For 11 films that contain nitrogen, the mean nearest-neighbour distance and density of states near the Fermi level given here were computed with PBE, using the unnamed plane-wave code.

```json
[
  {"crystal": "AlWMo2N4(010)", "crystal structure": "Cm", "film": "4.6 Å", "mean nearest-neighbour distance (Å)": 1.9058, "DOS within 0.2 eV of the Fermi level (states/eV per atom)": 0.261},
  {"crystal": "ZrHf2Ta3N6(10-10)", "crystal structure": "P-62m", "film": "9.2 Å", "mean nearest-neighbour distance (Å)": 2.1394, "DOS within 0.2 eV of the Fermi level (states/eV per atom)": 0.492},
  {"crystal": "VW2N3(010)", "crystal structure": "Amm2", "film": "7.1 Å", "mean nearest-neighbour distance (Å)": 2.0828, "DOS within 0.2 eV of the Fermi level (states/eV per atom)": 0.496},
  {"crystal": "VMoN2(10-10)", "crystal structure": "P6_3/mmc", "film": "7.3 Å", "mean nearest-neighbour distance (Å)": 2.0470, "DOS within 0.2 eV of the Fermi level (states/eV per atom)": 0.498},
  {"crystal": "ZrHf3CN3(11-20)", "crystal structure": "R3m", "film": "6.5 Å", "mean nearest-neighbour distance (Å)": 2.1484, "DOS within 0.2 eV of the Fermi level (states/eV per atom)": 0.512},
  {"crystal": "Sc2CN(110)", "crystal structure": "P4/mmm", "film": "11.5 Å", "mean nearest-neighbour distance (Å)": 2.2570, "DOS within 0.2 eV of the Fermi level (states/eV per atom)": 0.518},
  {"crystal": "ZrTiInN(11-20)", "crystal structure": "P-6m2", "film": "4.8 Å", "mean nearest-neighbour distance (Å)": 2.2865, "DOS within 0.2 eV of the Fermi level (states/eV per atom)": 0.531},
  {"crystal": "Ta3Nb2N5(11-20)", "crystal structure": "–", "film": "7 Å, Nb at the surface", "mean nearest-neighbour distance (Å)": 2.1541, "DOS within 0.2 eV of the Fermi level (states/eV per atom)": 0.532},
  {"crystal": "WMoN(110)", "crystal structure": "Imma", "film": "7.5 Å", "mean nearest-neighbour distance (Å)": 2.0319, "DOS within 0.2 eV of the Fermi level (states/eV per atom)": 0.615},
  {"crystal": "Ti2AlN(11-20)", "crystal structure": "P6_3/mmc", "film": "6.0 Å", "mean nearest-neighbour distance (Å)": 2.1816, "DOS within 0.2 eV of the Fermi level (states/eV per atom)": 0.709},
  {"crystal": "Ti2Mo2CN(100)", "crystal structure": "I-4m2", "film": "4.2 Å", "mean nearest-neighbour distance (Å)": 2.0262, "DOS within 0.2 eV of the Fermi level (states/eV per atom)": 0.747}
]
```

The density of states near the Fermi level ranges from 0.261 states/eV per atom for AlWMo2N4(010) to 0.747 states/eV per atom for Ti2Mo2CN(100). Plotted against each other, the mean nearest-neighbour distance and the density of states near the Fermi level of these crystals scatter without a clear trend. Taking only the 3 crystals that contain titanium, the density of states near the Fermi level averages 0.662 states/eV per atom, whereas the others average 0.490 states/eV per atom.